**Table of change in volume per atom, distance to the site's neighbours and maximum gap near the Fermi level for point defects in crystals that contain zirconium**

This section reports calculated values of the change in volume per atom, distance to the site's neighbours and maximum gap near the Fermi level for 10 point defects in crystals that contain zirconium. All calculations were carried out in Quantum ESPRESSO 7.5 at the PBEsol level.

| crystal | crystal structure | defect | change in volume (%) | mean distance to neighbours (Å) | max. gap near the Fermi level (eV) |
|---|---|---|---|---|---|
| ZrHfTi2O8 | Cmm2 | 12.5% P | 16.92 | 2.56 | 0.636 |
| BaSrZr2O6 | Imm2 | 16.7% Cl | 10.65 | 2.61 | 3.047 |
| ZrSiC2 | R3m | As-doped, cell of 28 atoms | 3.62 | 2.46 | 1.199 |
| ZrSi3O8 | C2 | N-doped, cell of 24 atoms | 1.97 | 1.70 | 3.643 |
| Sr2ZrTiO6 | I4/m | 8.33% F | 1.29 | 2.18 | 2.949 |
| ZrO2 | P4_2/mnm | 6.25% F | 1.12 | 2.28 | 3.740 |
| ZrHfO4 | P-4m2 | 12.5% N, −1% biaxial strain in the (001) plane | 0.42 | 2.14 | 2.868 |
| ZrTiPb2O6 | P4mm | Cu-doped, cell of 30 atoms | 0.38 | 1.97 | 0.403 |
| ZrTiO4 | Pnc2 | Hf-doped, cell of 24 atoms | -0.04 | 2.08 | 3.181 |
| ZrHf3O8 | Pmm2 | Sc-doped, cell of 24 atoms | -0.06 | 2.09 | 4.385 |

Crystals with a larger distance to the site's neighbours tend to have a larger change in volume per atom as well, although the relation is not strict. Against this tendency, ZrHfO4 with 12.5% N has a larger distance to the site's neighbours than N-doped ZrSi3O8 (2.14 Å and 1.70 Å) but a smaller change in volume per atom (0.42 % and 1.97 %).